Below, density and mean nearest-neighbour distance for 6 elemental crystals. All of it was calculated in VASP 6.6.1 at the MS0 level.

```
crystal,structure,density (g/cm³),mean nearest-neighbour distance (Å)
Sn,hcp,7.6,3.3028
Sn,bcc,7.7,3.2210
Sn,I4_1/amd,7.3,3.0147
Sn,diamond,5.6,2.8306
Si,P6_3/mmc,2.3,2.3525
C,diamond,3.5,1.5399
```

The highest density belongs to Sn (bcc), at 7.7 g/cm³, and the lowest density to Si, at 2.3 g/cm³. Crystals with a higher density tend to have a larger mean nearest-neighbour distance as well, though not in every case. Compare Sn (bcc) and Sn (hcp). The density of Sn (bcc) is higher (7.7 g/cm³ against 7.6 g/cm³), but its mean nearest-neighbour distance is smaller (3.2210 Å against 3.3028 Å).